Crystals of space group Cmmm that contain oxygen: minimum direct gaps

The table lists the minimum direct gaps of 11 crystals of space group Cmmm that contain oxygen, which we calculate with r2SCAN+rVV10 in VASP. The structures come from a prior relaxation with PBE. The formula alone fixes the mean atomic mass, so the calculations do not affect it.

```
crystal	mean atomic mass (u)	minimum direct gap (eV)
Ta2O5	63	3.209
W2MoO9	51	1.219
HfSiO4	45	2.390
GeSnO4	43	1.296
MoTe2O9	41	1.720
SrCaZr2O6	41	3.874
ZrSiO4	31	1.919
ZrTi3O8	30	2.381
Ti3GeO8	29	1.853
Mg3ZnO4	25	3.912
TiSiO4	23	1.492
```

The mean atomic mass does not follow the minimum direct gap in any clear way here. The minimum direct gap ranges from 1.219 eV for W2MoO9 to 3.912 eV for Mg3ZnO4. The series TiSiO4 1.492 eV, ZrSiO4 1.919 eV, HfSiO4 2.390 eV shows a steady rise in the minimum direct gap as the element changes down its group.